A table of transverse speed of sound, shear modulus and elastic constant C13 for crystals of four elements

I ran PET-MAD-S 1.6 calculations in UPET for 13 crystals of four elements, and the table below gives the transverse speed of sound, shear modulus and elastic constant C13 that came out of them.

```
crystal             transverse speed of sound (km/s)  shear modulus (GPa)  C13 (GPa)
InCuPdBi (P3m1)                                  1.5                 21.1         67
BeCd3SeS3 (P3m1)                                 1.7                 12.8         45
CaCdBiF (P4/nmm)                                 1.7                 20.3         34
Cd6TeSeS4 (P3m1)                                 1.7                 15.4         38
Mg2BeCd4Se7 (R3m)                                1.9                 17.4         34
Zn2CdHgS4 (P3m1)                                 2.0                 20.9         46
AlGaInSb3 (I4mm)                                 2.1                 26.2         23
Zr2Ge2PI (P4mm)                                  2.5                 37.5         20
LiGaPdH6 (P-31c)                                 2.7                 28.9         33
RbNaMg2F6 (P4/mmm)                               3.6                 46.5         41
ZrNb2CN2 (I4/mmm)                                4.1                128.2         97
Al3GaIn2N6 (P3m1)                                4.1                 90.0        101
LiMgAlF6 (P312)                                  4.3                 59.4         58
```

- The transverse speed of sound follows the shear modulus fairly well, in the sense that crystals whose shear modulus is higher mostly have a higher transverse speed of sound too.
- An example that does not follow the pattern is InCuPdBi, whose shear modulus of 21.1 GPa exceeds the 17.4 GPa of Mg2BeCd4Se7, while the transverse speed of sound of InCuPdBi (1.5 km/s) is lower than that of Mg2BeCd4Se7 (1.9 km/s).
- Of all the crystals in the table, ZrNb2CN2 has the highest shear modulus, at 128.2 GPa, while BeCd3SeS3 has the lowest, at 12.8 GPa.
- The 5 crystals that contain cadmium have a mean shear modulus of 17.4 GPa, while the others average 54.7 GPa.

Calculations like these leave open whether all of the crystals can be made, and some have so far only been described on paper.